**Computed mean nearest-neighbour distance and minimum direct gap of crystals that contain magnesium**

Collected below are the mean nearest-neighbour distance and minimum direct gap of 12 crystals that contain magnesium, obtained from MS2 calculations carried out with VASP 6.6.1. Strictly speaking, the mean atomic mass is not an outcome of the calculations but a consequence of the composition given by the formula.

```json
[
  {"crystal": "NaMgSb", "structure": "P4/nmm", "mean atomic mass (u)": 56, "mean nearest-neighbour distance (Å)": 2.9706, "minimum direct gap (eV)": 1.36},
  {"crystal": "Mg2Si", "structure": "antifluorite", "mean atomic mass (u)": 26, "mean nearest-neighbour distance (Å)": 2.7334, "minimum direct gap (eV)": 2.44},
  {"crystal": "Mg4HfTiSe8", "structure": "P222_1", "mean atomic mass (u)": 68, "mean nearest-neighbour distance (Å)": 2.5715, "minimum direct gap (eV)": 0.97},
  {"crystal": "MgSe", "structure": "wurtzite", "mean atomic mass (u)": 52, "mean nearest-neighbour distance (Å)": 2.5697, "minimum direct gap (eV)": 3.39},
  {"crystal": "Mg5PbSe3S3", "structure": "Cm", "mean atomic mass (u)": 55, "mean nearest-neighbour distance (Å)": 2.4996, "minimum direct gap (eV)": 2.66},
  {"crystal": "Mg2SeS", "structure": "P-4m2", "mean atomic mass (u)": 40, "mean nearest-neighbour distance (Å)": 2.4858, "minimum direct gap (eV)": 3.47},
  {"crystal": "MgMoN2", "structure": "P6_3/mmc", "mean atomic mass (u)": 37, "mean nearest-neighbour distance (Å)": 2.1250, "minimum direct gap (eV)": 1.80},
  {"crystal": "MgZnO2", "structure": "P4/mmm", "mean atomic mass (u)": 30, "mean nearest-neighbour distance (Å)": 2.1198, "minimum direct gap (eV)": 3.09},
  {"crystal": "LaLuMgO4", "structure": "I4mm", "mean atomic mass (u)": 57, "mean nearest-neighbour distance (Å)": 2.0423, "minimum direct gap (eV)": 3.18},
  {"crystal": "MgGaInO4", "structure": "R3m", "mean atomic mass (u)": 39, "mean nearest-neighbour distance (Å)": 1.9785, "minimum direct gap (eV)": 2.55},
  {"crystal": "Mg4HfTiO8", "structure": "P222_1", "mean atomic mass (u)": 32, "mean nearest-neighbour distance (Å)": 1.9773, "minimum direct gap (eV)": 4.05},
  {"crystal": "MgTiO3", "structure": "P4mm", "mean atomic mass (u)": 24, "mean nearest-neighbour distance (Å)": 1.8890, "minimum direct gap (eV)": 3.53}
]
```

The table shows a general tendency for the minimum direct gap to decrease with increasing mean nearest-neighbour distance, even if individual crystals depart from it. Counter to this trend, the mean nearest-neighbour distance of MgSe (2.5697 Å) is larger than that of MgGaInO4 (1.9785 Å), and yet the minimum direct gap of MgSe (3.39 eV) is larger than that of MgGaInO4 (2.55 eV). Within this set, Mg4HfTiO8 shows the largest minimum direct gap and Mg4HfTiSe8 the smallest.